The values below are calculated with mBJ in VASP 6.6.1 and cover the band gap and effective hole mass of 6 crystals of four elements. The calculations start from structures relaxed with rVV10. Unlike the other columns, the mean atomic mass comes directly from the formula rather than from the calculations.

```
crystal    structure  mean atomic mass (u)  band gap (eV)  hole mass (mₑ)
ZnGeSn2O4         Pm                 54.93            1.4            0.71
ZnGe2SnO4       Pmm2                 49.17            1.8            1.12
InB2PN2           Cm                 32.57            1.3            1.31
AlB2PN2           Cm                 17.93            2.4            1.35
Al2B2AsN3       Pmm2                 24.07            1.9            1.76
GaB2PN2           Cm                 25.06            2.4            1.46
```

Crystals with a higher mean atomic mass tend to have a smaller band gap, although the trend is not strict. Compared with InB2PN2, ZnGeSn2O4 has a higher mean atomic mass (54.93 u against 32.57 u) but a larger band gap (1.4 eV against 1.3 eV), contrary to the trend.